Below are the density of states near the Fermi level and work function for 6 films with (110) faces. All values come from PBEsol calculations that I ran in Quantum ESPRESSO. All structures used here had already been relaxed with LDA.

| crystal | crystal structure | film | DOS within 0.2 eV of the Fermi level (states/eV per atom) | work function (eV) |
|---|---|---|---|---|
| LaMgSi(110) | I4_1md | 7.7 Å | 0.66 | 3.44 |
| Hf2Cu(110) | I4/mmm | 11.0 Å | 0.91 | 4.06 |
| Al2CuAg(110) | – | 8 Å, Ag at the surface | 0.37 | 4.41 |
| VN(110) | zinc blende | 7.7 Å | 0.86 | 4.50 |
| Ti2IrRu(110) | – | 9 Å, Ir at the surface | 0.53 | 4.62 |
| TiRu(110) | – | 9 Å, Ru at the surface | 0.69 | 4.66 |

No crystal in the table exceeds TiRu(110) in work function (4.66 eV), and none falls below LaMgSi(110) (3.44 eV). I see no clear relation between density of states near the Fermi level and work function in this table.